For 8 films that contain vanadium, the surface energy and density of states near the Fermi level given below were calculated with PBE using Quantum ESPRESSO.

| crystal | crystal structure | film | surface energy (J/m²) | DOS within 0.2 eV of the Fermi level (states/eV per atom) |
|---|---|---|---|---|
| ZrTi3VN5(110) | I4mm | 4.3 Å | 1.180 | 0.62 |
| TaVH(010) | Fdd2 | 6.8 Å | 1.940 | 0.78 |
| NbV(010) | Cmmm | 9.3 Å | 2.081 | 1.51 |
| TaV(100) | Cmmm | 9.7 Å | 2.380 | 1.08 |
| VWN2(11-20) | P-6m2 | 7.1 Å | 2.517 | 0.52 |
| Nb5VN3(010) | Cm | 13.7 Å | 2.682 | 0.70 |
| VNiPt(010) | Imm2 | 11.0 Å | 2.752 | 1.27 |
| VN(11-20) | WC type | 4.1 Å | 3.236 | 1.07 |

Of all entries, NbV(010) has the highest density of states near the Fermi level (1.51 states/eV per atom) and VWN2(11-20) has the lowest (0.52 states/eV per atom). The density of states near the Fermi level and the surface energy vary here without a clear connection.